**Volume per atom and bulk modulus of crystals of space group P3m1**

Below are 14 crystals of space group P3m1. The volume per atom and bulk modulus in the table come from SevenNet-0 calculations run in SevenNet 0.13.0.

```
crystal      volume per atom (Å³)  bulk modulus (GPa)
Hg3TeS2                     30.21                  40
MgHg5Se3S3                  28.25                  45
Zn2TeSe                     26.60                  46
In2Au3SnBi3                 27.73                  53
Mg2Zn3Cd3O8                 14.01                 107
Y3AlIn2N6                   16.49                 115
YZr3HfAlN2                  18.15                 125
TiCrC                       11.51                 126
Zr3HfMn8                    14.37                 165
Co3NiPt                     12.99                 180
TaWMoP3                     15.01                 221
CoNiRh                      12.26                 238
MnFe2Ni                     10.71                 242
HfTiNbN3                    10.80                 281
```

The bulk modulus and the volume per atom tend to move in opposite directions in this table. An exception to this is TaWMoP3 compared with TiCrC. Its bulk modulus is higher (221 GPa against 126 GPa), and still its volume per atom (15.01 Å³) is larger than that of TiCrC (11.51 Å³).